# Results on c-axis product of resistivity and mean free path and longitudinal speed of sound for crystals of space group R-3m

Calculations with PBEsol in the unnamed code have now been completed for 9 crystals of space group R-3m, and the table presents the resulting c-axis product of resistivity and mean free path and longitudinal speed of sound.

```
crystal,c-axis product of resistivity and mean free path (×10⁻¹⁶ Ω m²),longitudinal speed of sound (km/s)
TiTaGe2,14.870,4.8
ScNbC2,27.883,9.0
V3Mo2,7.985,6.3
Ta2Al3Pt,14.435,5.5
ScTiN2,9.333,10.1
Sc2GeS,40.621,5.8
AlAg,11.795,4.5
Ti2AsC,15.501,6.3
TiW4,14.213,5.1
```

The longitudinal speed of sound ranges from 4.5 km/s for AlAg to 10.1 km/s for ScTiN2. The values of c-axis product of resistivity and mean free path and longitudinal speed of sound do not appear to be related in any systematic way here. Averaged over the 3 crystals that contain scandium, the longitudinal speed of sound is 8.3 km/s. For the remaining crystals the mean is 5.4 km/s.